This table lists the minimum direct gap and effective electron mass of 13 crystals of three elements. We calculate all values with GLLB-SC in GPAW. The calculations start from structures already relaxed with PBE+D3(BJ).

```
crystal           minimum direct gap (eV)  electron mass (mₑ)
SrH4O3 (Pmc2_1)                     8.434               0.541
ZnCd2Cl6 (C2/m)                     6.180               0.439
Cd2BrCl3 (P3m1)                     4.957               0.401
CdPb2I6 (P3m1)                      3.260               0.668
ZnCd2I6 (P-3m1)                     3.022               0.443
Hf2Se3S (P3m1)                      1.951               0.495
Zr2SeS3 (P3m1)                      1.921               0.621
Mo2SeS3 (P-3m1)                     1.814               0.710
MoTeSe (P6_3mc)                     1.561               0.491
Sn3Se5S (R3)                        1.381               0.298
WMoTe4 (P-6m2)                      1.252               0.421
ZrTiS4 (P3m1)                       1.105               1.001
PbBi4Te7 (P-3m1)                    0.704               0.139
```

ZrTiS4 has the largest effective electron mass in the table, at 1.001 mₑ, and PbBi4Te7 has the smallest, at 0.139 mₑ. The minimum direct gap and the effective electron mass show no clear relation in this table. For the 3 crystals that contain tellurium, the effective electron mass averages 0.350 mₑ, compared with 0.562 mₑ for the rest.